We calculate the density of states near the Fermi level, degree of spin polarisation near the Fermi level and net spin moment per atom of 11 crystals that contain cobalt. We use PW91 and run the calculations in FLEUR MaX-R8.1. The table below shows the results. The crystal structures come from an earlier relaxation with PBE. We list the mean atomic mass for comparison. It comes from the formula, not from the calculations.

| crystal | structure | DOS within 0.2 eV of the Fermi level (states/eV per atom) | degree of spin polarisation (%) | net moment per atom (μB) | mean atomic mass (u) |
|---|---|---|---|---|---|
| CoRu2 | CdI2 type | 1.5 | 4 | 0.391 | 87.0 |
| CoIrMo6 | Pm-3 | 1.2 | 11 | 0.212 | 103.4 |
| Co3Ir | Cmc2_1 | 1.1 | 17 | 1.312 | 92.3 |
| Mn3Co3Ge2 | Amm2 | 1.1 | 13 | 1.030 | 60.9 |
| Co3Ni2Cu | P-3m1 | 1.1 | 68 | 1.012 | 59.6 |
| MnCoO2 | I4_1/amd | 1.1 | 41 | 1.715 | 36.5 |
| FeCo3 | Cu3Au type | 1.0 | 65 | 1.845 | 58.2 |
| FeCo2 | P-3m1 | 1.0 | 62 | 1.926 | 57.9 |
| FeCoB | Fmmm | 0.8 | 24 | 0.970 | 41.9 |
| Mn3Co2Ni | P-3m1 | 0.7 | 83 | 2.185 | 56.9 |
| Co5Si3Ge2 | P4/mmm | 0.6 | 26 | 0.299 | 52.4 |

The table shows a trend. The density of states near the Fermi level is usually higher in crystals whose mean atomic mass is higher. An exception is FeCo3 against MnCoO2. Its mean atomic mass is higher (58.2 u against 36.5 u), yet its density of states near the Fermi level is lower (1.0 states/eV per atom against 1.1 states/eV per atom). Co5Si3Ge2 shows the lowest density of states near the Fermi level, 0.6 states/eV per atom. CoRu2 shows the highest, 1.5 states/eV per atom.